### Table of densities of states near the Fermi level for crystals that contain lithium

Below are calculated values of densities of states near the Fermi level for 9 crystals that contain lithium. The calculations used r2SCAN in VASP 6.6.1. All calculations start from structures that had been relaxed with PBEsol. The column of mean atomic mass comes from the formula, not from the calculations.

```
crystal             mean atomic mass (u)  DOS within 0.2 eV of the Fermi level (states/eV per atom)
LiNbNCl (P-6m2)                    37.33                                                       0.47
Li2IrOsO6 (R3)                     49.23                                                       0.43
LiPd2Ge (Heusler)                  73.10                                                       0.42
LiGa2Ir (Heusler)                  84.65                                                       0.36
LiAl7 (P-6m2)                      24.48                                                       0.35
LiRuP (P-62m)                      46.33                                                       0.28
LiCd7 (P-6m2)                      99.23                                                       0.26
LiLaTiNbO6 (F-43m)                 38.26                                                       0.21
Li2NbAgO4 (P-6m2)                  34.83                                                       0.18
```

The density of states near the Fermi level ranges from 0.18 states/eV per atom for Li2NbAgO4 to 0.47 states/eV per atom for LiNbNCl. These data show no clear trend of mean atomic mass with density of states near the Fermi level.